### Films with (0001) faces: surface energy and mean nearest-neighbour distance

We worked through 9 films with (0001) faces in the chgnet package, computing the surface energy and mean nearest-neighbour distance of each with CHGNet 0.3.0, and the results went into the table below.

| crystal | crystal structure | film | surface energy (J/m²) | mean nearest-neighbour distance (Å) |
|---|---|---|---|---|
| Cs(0001) | hcp | 8.8 Å | 0.011 | 5.4894 |
| WSn2(0001) | P6_222 | 5.0 Å | -0.126 | 2.6951 |
| Mn3Sn(0001) | P6_3/mmc | 6.5 Å | 1.167 | 2.6914 |
| NbGe2(0001) | P6_222 | 4.5 Å | 0.738 | 2.6637 |
| Co3Ir(0001) | P6_3/mmc | 6.2 Å | 1.464 | 2.4928 |
| Y2O3(0001) | P-3m1 | 11.6 Å | 0.640 | 2.2926 |
| In2O3(0001) | R-3c | 4.9 Å | 0.765 | 2.0558 |
| Si3N4(0001) | P6_3/m | 7.3 Å | 2.265 | 1.6922 |
| SiO2(0001) | P3_221 | 11.0 Å | 2.150 | 1.6011 |

For surface energy, the range ran from -0.126 J/m² for WSn2(0001) up to 2.265 J/m² for Si3N4(0001). There was a rough trend the other way round: a higher surface energy tended to come with a smaller mean nearest-neighbour distance. Mn3Sn(0001) and Y2O3(0001) were among the cases that broke the trend. With 1.167 J/m², Mn3Sn(0001) had a surface energy that was higher than the 0.640 J/m² of Y2O3(0001), and still its mean nearest-neighbour distance of 2.6914 Å was larger than the 2.2926 Å of Y2O3(0001).